**Effective electron mass, density and volume per atom of crystals that contain yttrium**

The table lists the effective electron mass, density and volume per atom of 7 crystals that contain yttrium, calculated with HISS in the unnamed code. The mean atomic mass follows directly from each formula. Calculations of this kind do not show whether all these crystals can be made. Some exist only on paper.

```
crystal    structure  mean atomic mass (u)  electron mass (mₑ)  density (g/cm³)  volume per atom (Å³)
Y2TaN3O         Immm                  59.5               0.275             7.41                  13.4
YGaO3           R-3c                  41.3               0.531             6.36                  10.8
Y2NiO4        I4/mmm                  42.9               0.503             6.04                  11.8
Y2Sc2InN5       C2/m                  45.3               0.366             5.89                  12.8
GdYSc2O6      Pmn2_1                  43.2               1.779             5.85                  12.3
YCuTe2         I-42d                 101.9               0.964             5.03                  33.7
Y2C3N6          C2/m                  27.1               0.788             3.57                  12.6
```

In most cases, the crystals with the larger effective electron mass have the lower density. Exceptions exist. For YGaO3, the effective electron mass is 0.531 mₑ and the density 6.36 g/cm³, for Y2Sc2InN5 they are 0.366 mₑ and 5.89 g/cm³, so the effective electron mass of YGaO3 is larger while its density is higher.